## Computed bulk modulus and shear modulus of crystals that contain silicon

We report bulk modulus and shear modulus of 17 crystals that contain silicon, all computed with PET-OMat-S using UPET.

| crystal | bulk modulus (GPa) | shear modulus (GPa) |
|---|---|---|
| LaZn3SiPb (P6_3/mmc) | 58.2 | 10.98 |
| SiGe7Pb4 (P3m1) | 43.2 | 19.47 |
| MgSiAs2 (I-42d) | 57.5 | 29.02 |
| La2AuPt3Si3Sn (P1) | 110.7 | 30.74 |
| TiPdSi2 (P2_1/m) | 138.0 | 41.39 |
| FeNiSi4 (P4/mmm) | 143.5 | 42.70 |
| CoIr2Si6 (P-3m1) | 171.8 | 44.64 |
| Pt2SiGe (Pm) | 146.9 | 45.49 |
| Ta3NbSi4 (Pmmm) | 165.9 | 60.78 |
| TiNbCoSi2 (I-4m2) | 169.8 | 68.43 |
| HfVSiC (P4/mmm) | 145.7 | 69.81 |
| PtRuSiGe (Pm) | 175.9 | 76.86 |
| Zr2CrSi6 (C222) | 130.9 | 84.91 |
| Nb3CoNi4Si4 (Pm) | 195.5 | 85.08 |
| YIr2ReSi2 (Cmmm) | 202.3 | 94.15 |
| Ta3Si4Ge2 (C2) | 170.8 | 116.50 |
| NbSi2 (P6_222) | 171.1 | 122.93 |

Shear modulus and bulk modulus tend to increase together across the table. An exception is Zr2CrSi6: its shear modulus is higher than that of CoIr2Si6 (84.91 GPa against 44.64 GPa), yet its bulk modulus is lower (130.9 GPa against 171.8 GPa).

The trend also fails for Ta3Si4Ge2 versus PtRuSiGe, where the higher shear modulus of Ta3Si4Ge2 (116.50 GPa vs. 76.86 GPa) is accompanied by a lower bulk modulus (170.8 GPa vs. 175.9 GPa). A mean bulk modulus of 179.0 GPa holds for the 3 crystals that contain cobalt, compared with 132.9 GPa for the others.